Lattice parameter a, maximum zone-centre phonon frequency without LO shift and density of crystals of space group P3m1 that contain selenium

This table brings together 9 crystals of space group P3m1 that contain selenium and reports their lattice parameter a, maximum zone-centre phonon frequency without LO shift and density, which we compute with PBE+D3(BJ) in GPAW. The formula alone determines the mean atomic mass, so this column is not a calculated result.

```
crystal       a (Å)  mean atomic mass (u)  max. phonon at Γ, no LO shift (cm⁻¹)  density (g/cm³)
Ge2SeS3      3.4556                    53                                392.41             4.43
ZrHf2Se5S    3.7075                    97                                313.03             6.77
Ga3InSe2S2   3.7552                    68                                329.65             4.67
Ga4TeSe3     3.8599                    80                                301.70             5.16
Ga4Te2SeS    3.9000                    81                                299.26             5.06
In4Se3S      3.9870                    91                                259.73             5.35
Ga3InTe2Se2  3.9921                    92                                287.32             5.38
Zn2TeSe      4.1402                    84                                214.96             5.54
ZnHgSe2      4.1510                   106                                210.26             6.81
```

The table shows a tendency for the lattice parameter a to decrease as the maximum zone-centre phonon frequency without LO shift increases. Ga3InSe2S2 and ZrHf2Se5S run against this trend: Ga3InSe2S2 has the higher maximum zone-centre phonon frequency without LO shift (329.65 cm⁻¹ against 313.03 cm⁻¹), yet its lattice parameter a is larger, 3.7552 Å against 3.7075 Å. Ge2SeS3 has the smallest lattice parameter a of the set and ZnHgSe2 the largest, with 3.4556 Å and 4.1510 Å. A mean lattice parameter a of 3.7611 Å characterizes the 5 crystals that contain sulfur, while the remaining crystals average 4.0358 Å.